### Crystals of two elements: minimum direct gaps

We used GPAW with HSE06@PBE to calculate the minimum direct gaps of 10 crystals of two elements. The table shows what came out. For the crystal structures we relied on a previous relaxation done with PBEsol. The mean atomic mass in the table is not a calculated result, since it follows directly from the formula.

| crystal | structure | mean atomic mass (u) | minimum direct gap (eV) |
|---|---|---|---|
| SiGe | R3 | 50.36 | 0.97 |
| SnSe2 | Fd-3m | 92.22 | 1.06 |
| Si5Ge | Pm | 35.51 | 1.22 |
| NaP3 | R-3m | 28.98 | 1.25 |
| TeO3 | R-3c | 43.90 | 2.70 |
| Nb2O5 | I4/mmm | 37.97 | 2.91 |
| SrS2 | I4/mcm | 50.58 | 2.94 |
| BaO | NiAs type | 76.66 | 3.97 |
| SnF2 | P4_12_12 | 52.24 | 4.80 |
| MgF2 | P4_2/mnm | 20.77 | 9.34 |

The largest minimum direct gap we found belongs to MgF2, at 9.34 eV. The smallest belongs to SiGe, at 0.97 eV. In this table we could not see any clear relation between the minimum direct gap and the mean atomic mass.